Calculations with optB86b-vdW in VASP provided the electron affinity and band gap of 8 films that contain germanium, which are listed in the table below. The geometries had been optimized with PBE prior to the calculations reported here.

```
crystal,crystal structure,film,electron affinity (eV),band gap (eV)
ZnGeAs2(110),I-42d,8.1 Å,4.7,0.393
SiGeSn2(110),Imm2,"12.4 Å, H-capped",4.2,0.551
SiGe3(11-20),P3m1,"12.0 Å, H-capped",3.7,0.845
SiGe2Sn(11-20),R3m,"8.4 Å, H-capped",3.8,0.906
In2Ge2O7(110),C2/m,10.6 Å,6.1,1.464
HfGeO4(100),Cmmm,6.6 Å,6.7,1.542
GeO2(0001),P3_221,5.8 Å,6.5,1.840
SiGe(110),zinc blende,"4.0 Å, H-capped",3.0,2.178
```

Among these crystals, SiGe(110) has the largest band gap, at 2.178 eV, and ZnGeAs2(110) the smallest, at 0.393 eV. Within this set, the band gap does not follow the electron affinity in any clear way. Of the crystals in the table, 3 contain oxygen. Their mean band gap is 1.615 eV, against 0.975 eV for the others.